Crystals of space group Pmm2: net spin moments per atom

The table lists net spin moments per atom for 9 crystals of space group Pmm2, calculated with PBE in SIESTA 5.4.2. All structures used here come from a prior relaxation with PBEsol. The mean atomic mass needs no calculation, since the formula already fixes it.

```
crystal,net moment per atom (μB),mean atomic mass (u)
Fe4Co3Ni,1.931,57.36
Fe3Co4Ni5,1.472,58.06
MnFe2Pd4Pt5,1.096,130.64
KLiMn2O4,1.000,27.49
NaLiMn2O4,1.000,25.48
CoCu3,0.384,62.39
Cr2WMoN4,0.305,54.98
Al6Co2NiCuPt2,0.102,66.01
CoNiSi2,0.072,43.45
```

Of all entries, Fe4Co3Ni has the largest net spin moment per atom (1.931 μB) and CoNiSi2 the smallest net spin moment per atom (0.072 μB). For these crystals, the mean atomic mass and the net spin moment per atom show no evident connection.